The ionisation energy and surface energy of 9 films with (11-20) faces were computed with SIESTA, using PBE+D3, and are shown in the following table.

| crystal | crystal structure | film | ionisation energy (eV) | surface energy (J/m²) |
|---|---|---|---|---|
| BaAg2S2(11-20) | P-3m1 | 8.8 Å | 3.95 | 0.72 |
| NaBiS2(11-20) | R-3m | 4.0 Å | 4.65 | 0.51 |
| Cd2PI(11-20) | R3m | 6.5 Å | 5.17 | 0.42 |
| ZnTe(11-20) | wurtzite | 8.7 Å | 5.32 | 0.41 |
| CdHgTeS(11-20) | R3m | 8.7 Å | 5.45 | 0.32 |
| MgZnTe2(11-20) | P3m1 | 8.8 Å | 5.58 | 0.41 |
| GaAgBrN(11-20) | R3m | 6.7 Å | 5.69 | 0.70 |
| MgZn3CdSe5(11-20) | R3m | 8.2 Å | 5.85 | 0.54 |
| MgZnSe2(11-20) | R3m | 8.3 Å | 5.95 | 0.62 |

The highest surface energy in the table belongs to BaAg2S2(11-20), at 0.72 J/m². The lowest belongs to CdHgTeS(11-20), at 0.32 J/m². In this table, the surface energy and the ionisation energy show no clear relation. The mean surface energy is 0.38 J/m² for the 3 crystals that contain tellurium and 0.58 J/m² for all others.